Crystals of space group Pm-3n that contain molybdenum: lattice parameter a and longitudinal speed of sound

Using PET-OMat-S in UPET, we obtain the lattice parameter a and longitudinal speed of sound of 8 crystals of space group Pm-3n that contain molybdenum. The table below lists the results.

| crystal | a (Å) | longitudinal speed of sound (km/s) |
|---|---|---|
| MoGe3 | 5.05 | 4.972 |
| AgMo3 | 5.04 | 5.084 |
| PtMo3 | 5.00 | 5.215 |
| TiMo3 | 5.04 | 6.086 |
| CoMo3 | 4.88 | 6.103 |
| Mo3Ge | 4.95 | 6.191 |
| AlMo3 | 4.96 | 6.301 |
| Mo3Si | 4.90 | 6.877 |

The longitudinal speed of sound is highest for Mo3Si, at 6.877 km/s, and lowest for MoGe3, at 4.972 km/s. The longitudinal speed of sound and the lattice parameter a largely run against each other: a higher longitudinal speed of sound usually comes with a smaller lattice parameter a. AlMo3 and CoMo3 go against this tendency: AlMo3 has the higher longitudinal speed of sound (6.301 km/s against 6.103 km/s), yet its lattice parameter a is larger (4.96 Å against 4.88 Å).